Here we compare 17 crystals that contain hafnium. For each one the table gives the density and volume per atom. The values come from PBE+D3(BJ) calculations in VASP 6.6.1.

```
crystal             density (g/cm³)  volume per atom (Å³)
HfCl4 (P2/c)                   3.90                27.274
Zr4HfSn3S16 (C2/m)             4.39                22.255
ZrHfV2S8 (P2/m)                4.63                18.780
HfSn2S6 (R-3)                  4.98                22.530
ZrHf2S6 (P-3m1)                5.47                21.606
ZrHfSeS3 (P3m1)                5.52                22.302
ZrHfTeS3 (Cm)                  5.70                23.941
ZrHfTe2SeS (P3m1)              6.79                25.924
HfSnTeSe3 (Cm)                 6.83                26.805
HfSnTeSe3 (P3m1)               7.01                26.113
ZrHfTe2Se2 (C2/m)              7.07                26.748
Hf3V2Se10 (P-3m1)              7.16                22.051
Hf2Se3S (Cm)                   7.34                23.597
Hf2SiGeTe8 (Cm)                7.36                27.780
HfTeSe (P-6m2)                 8.07                26.410
Hf2CO2 (I4/mmm)                8.69                15.332
HfWO4 (P-6m2)                  9.53                12.386
```

We find no clear link between the volume per atom and the density in these crystals. The rule is simple: density equals mean atomic mass divided by volume per atom. In units of u and Å³, the factor 1.6605 turns this into g/cm³.